The table below lists the mean nearest-neighbour distance, surface energy and work function of 10 films that contain nickel, calculated with PBEsol in Quantum ESPRESSO.

| crystal | crystal structure | film | mean nearest-neighbour distance (Å) | surface energy (J/m²) | work function (eV) |
|---|---|---|---|---|---|
| Ni2B(101) | I4/mcm | 8.0 Å | 2.04 | 2.7 | 4.960 |
| NiS(11-20) | NiAs type | 6.8 Å | 2.21 | 0.5 | 5.013 |
| CoNi2Si6(001) | Immm | 11.3 Å | 2.29 | 1.6 | 4.910 |
| Al2Ni(11-20) | CdI2 type | 7.0 Å | 2.39 | 1.6 | 4.319 |
| Ni2Pd(11-20) | CdI2 type | 6.5 Å | 2.41 | 2.2 | 4.688 |
| Ni2Cu3(001) | C2/m | 7.9 Å | 2.41 | 2.7 | 4.580 |
| ZnNi2Cu(110) | Heusler | 8.0 Å | 2.42 | 2.0 | 4.890 |
| NiCu2Pt(010) | C2/m | 7.9 Å | 2.47 | 2.3 | 4.848 |
| NiCuSb2(11-20) | P-3m1 | 6.1 Å | 2.53 | 1.0 | 4.683 |
| Al7Ni(11-20) | P-6m2 | 5.7 Å | 2.56 | 1.2 | 4.093 |

Start with the extremes: the mean nearest-neighbour distance is largest for Al7Ni(11-20), at 2.56 Å, and smallest for Ni2B(101), at 2.04 Å. As a rule, the larger the work function, the smaller the mean nearest-neighbour distance, though not without exceptions. Not every pair follows this. For NiCu2Pt(010) and Al2Ni(11-20) the work function is 4.848 eV and 4.319 eV, and the mean nearest-neighbour distance is 2.47 Å and 2.39 Å, so NiCu2Pt(010) has the larger work function but the larger mean nearest-neighbour distance.